# Computed values for crystals of space group P-3m1 that contain sulfur: maximum zone-centre phonon frequency without LO shift, minimum optical phonon frequency and band gap

The table below lists the calculated maximum zone-centre phonon frequency without LO shift, minimum optical phonon frequency and band gap of 11 crystals of space group P-3m1 that contain sulfur, obtained with PBEsol in Quantum ESPRESSO.

| crystal | max. phonon at Γ, no LO shift (cm⁻¹) | min. optical phonon at Γ (cm⁻¹) | band gap (eV) |
|---|---|---|---|
| Ca3SeS2 | 306.1 | 111 | 1.93 |
| AlAuS2 | 381.6 | -86 | 0.00 |
| Sr3SeS2 | 254.1 | 85 | 2.11 |
| SrCa2S3 | 307.7 | 106 | 2.17 |
| La2S3 | 267.5 | 80 | 2.11 |
| Sn2PbSe2S | 199.0 | 43 | 0.00 |
| K2BaS2 | 199.2 | 82 | 2.69 |
| Bi3Se2S | 193.2 | 55 | 0.00 |
| BaAg2S2 | 259.0 | 54 | 0.85 |
| Ba3SeS2 | 228.0 | 63 | 1.90 |
| Hf2SN2 | 621.3 | 120 | 0.87 |

The band gap and the minimum optical phonon frequency tend to rise together, with a larger band gap generally accompanied by a higher minimum optical phonon frequency. K2BaS2 does not fit this tendency: its band gap is larger than that of Hf2SN2 (2.69 eV against 0.87 eV), yet its minimum optical phonon frequency is lower (82 cm⁻¹ against 120 cm⁻¹). Readers scanning the phonon table should treat any negative frequency as an imaginary one. Its presence shows that the structure cannot stay stable in this form.